The table below lists the change in volume per atom and distance to the site's neighbours of 16 point defects in crystals that contain indium, as they were calculated with r2SCAN in VASP.

```
crystal,crystal structure,defect,change in volume (%),mean distance to neighbours (Å)
YScInN3,I4mm,"Si-doped, cell of 30 atoms",6.4,2.604
AlIn3N4,P-43m,"Pb-doped, cell of 32 atoms",3.9,2.244
YScIn2N4,Cm,25% Pb,3.4,2.468
In7SbAs6,I-4m2,14.3% Sn,2.0,2.754
In2Pt,antifluorite,6.25% Sn,1.5,2.984
In4As3P,P-42m,"Sn-doped, +1.6% biaxial strain in the (001) plane, cell of 32 atoms",1.4,2.773
AlInAs2,P-3m1,"Cd-doped, cell of 36 atoms",1.3,2.784
Al5InN6,Cm,"O-doped, cell of 36 atoms",1.0,2.025
Al2GaInN4,I-4,"Zn-doped, cell of 32 atoms",1.0,2.010
In3AsP2,P-3m1,"Si-doped, cell of 24 atoms",0.6,2.801
In2CdSe4,P-42m,"P-doped, cell of 28 atoms",0.1,2.536
InP,zinc blende,"Ta-doped, cell of 32 atoms",-0.5,2.450
In3SbP2,P3m1,"Se-doped, cell of 24 atoms",-0.5,2.758
InAuSn2,P-6m2,25% Zn,-0.7,2.863
ScAlInN3,P3m1,"Zn-doped, cell of 36 atoms",-1.6,2.008
In3SbAs2,P3m1,"Si-doped, cell of 24 atoms",-2.5,2.579
```

Across these crystals, the change in volume per atom did not follow the distance to the site's neighbours in any recognisable way. Crystals that contain nitrogen, of which there were 6, had a mean distance to the site's neighbours of 2.227 Å, compared with 2.728 Å for all others.